Crystals of space group P3m1 that contain sulfur: calculated elastic constant C33, elastic constant C12 and elastic constant C44

For 18 crystals of space group P3m1 that contain sulfur, the elastic constant C33, elastic constant C12 and elastic constant C44 given below were computed with MACE 0.3.16 at the MACE-MPA-0 level. The mean atomic mass listed in the table is derived from the composition rather than from the calculations.

```
crystal        mean atomic mass (u)  C33 (GPa)  C12 (GPa)  C44 (GPa)
Mg6TeS5                        36.1      72.62         39       14.2
CaZnCdS3                       52.3      85.06         36        1.3
Cu4SeS3                        53.7     116.12         61       17.3
Zn6TeS5                        56.7     120.90         46       21.8
Zn2BeHgS4                      58.6     150.52         51       24.6
Cu2SeS                         59.5     116.07         57       15.4
Mg2Cd2TeS3                     62.2      80.42         37       13.2
Zn5HgTeS5                      67.9     115.28         44       14.2
MgHgS2                         72.3      83.02         45       11.6
Zn3TeSeS                       72.5     102.48         35       19.1
Zn3HgSe2S2                     77.3     108.53         44       21.1
Zn2HgSeS2                      79.1     110.62         33       17.2
Mg3Hg5SeS7                     86.2      79.18         43       13.0
Cd6TeSe3S2                     91.9      69.27         34       11.6
Mg8Hg4Te7Se4S                  93.2      59.17         29       12.7
Cd2Hg2TeS3                    106.2      72.50         34       11.7
Hg6TeSe3S2                    136.0      70.12         34       11.4
Hg4TeSe2S                     140.0      65.19         34       11.8
```

Of all entries, Zn2BeHgS4 shows the highest elastic constant C33, 150.52 GPa, whereas the elastic constant C33 of Mg8Hg4Te7Se4S, 59.17 GPa, is the lowest. With some exceptions, the crystals with a higher elastic constant C12 also show a higher elastic constant C33. A counterexample is given by Mg6TeS5 and Zn2HgSeS2. With an elastic constant C12 of 39 GPa, Mg6TeS5 exceeds Zn2HgSeS2 (33 GPa) in this respect, but its elastic constant C33, 72.62 GPa, is lower than the 110.62 GPa found for Zn2HgSeS2. Crystals that contain zinc, 7 in number, show a mean elastic constant C33 of 113.34 GPa, whereas the others show a mean of 80.33 GPa.